# Crystals of space group Im-3m compared by density and mean nearest-neighbour distance

We use SevenNet to calculate, with SevenNet-0, the density and mean nearest-neighbour distance of 11 crystals of space group Im-3m. The table collects the results. The mean atomic mass does not come from the calculations. It follows from the formula.

```
crystal,density (g/cm³),mean atomic mass (u),mean nearest-neighbour distance (Å)
Mn3FeIr12,18.87,158,2.684
WMo7,11.12,107,2.747
AgMo7,10.11,97,2.749
Si3Bi,5.86,73,2.750
Y3ScCu4,5.85,71,2.965
Ba4HfSn3O12,7.20,64,2.268
Y3Ni6Si2,6.62,61,2.525
Ba4TiSn3O12,6.66,57,2.226
Ti3Fe5,6.99,53,2.536
Ti3NbAl12,3.68,35,2.805
Li3AgF4,3.92,26,2.415
```

Crystals with a higher density mostly have a higher mean atomic mass as well. Compare Ti3Fe5 and Y3ScCu4. The density of Ti3Fe5 is higher, 6.99 g/cm³ against 5.85 g/cm³, but its mean atomic mass is lower: 53 u against 71 u. Why is Y3ScCu4 less dense than Ti3Fe5 although its atoms are heavier? Density equals mean atomic mass over volume per atom, and the volume per atom of Y3ScCu4 is 20.1 Å³, against 12.6 Å³ for Ti3Fe5. That larger volume more than makes up for the heavier atoms. Of all entries, Mn3FeIr12 shows the highest density (18.87 g/cm³), while Ti3NbAl12 shows the lowest density (3.68 g/cm³).